A table of formation energies for crystals of space group Cmmm

For 10 crystals of space group Cmmm, the formation energies were calculated with PBEsol, using GPAW. The results are gathered in the table below. The mean atomic mass follows from the formula alone, so it is not among the calculated results.

| crystal | mean atomic mass (u) | formation energy (eV/atom) |
|---|---|---|
| AgAu2 | 167.27 | 0.021 |
| ZrTiS2O2 | 39.20 | -2.155 |
| ZrSnSe2S2 | 72.00 | -0.788 |
| W2MoS3O6 | 54.65 | -1.179 |
| Cs6BrCl5 | 87.88 | -1.995 |
| VMo3 | 84.70 | -0.070 |
| NbMo3 | 95.19 | -0.059 |
| AlCoNi4Si4 | 43.30 | -0.473 |
| Nb2Te5 | 117.69 | -0.039 |
| TaMo3 | 117.20 | -0.069 |

Of all the crystals listed, AgAu2 has the highest formation energy, at 0.021 eV/atom. The lowest formation energy belongs to ZrTiS2O2, at -2.155 eV/atom. Crystals with a higher mean atomic mass tend to have a higher formation energy as well. An exception is Cs6BrCl5. Its mean atomic mass (87.88 u) is higher than that of AlCoNi4Si4 (43.30 u), while its formation energy (-1.995 eV/atom) is lower than that of AlCoNi4Si4 (-0.473 eV/atom). On average, the formation energy is -1.374 eV/atom for the 3 crystals that contain sulfur and -0.383 eV/atom for the rest. In VMo3 -0.070 eV/atom, NbMo3 -0.059 eV/atom, TaMo3 -0.069 eV/atom, where only one element changes down a group, we might expect a steady trend in the formation energy, but there is none. It should be kept in mind that these calculations say nothing about whether every crystal here can be made. Some are known only as calculated structures.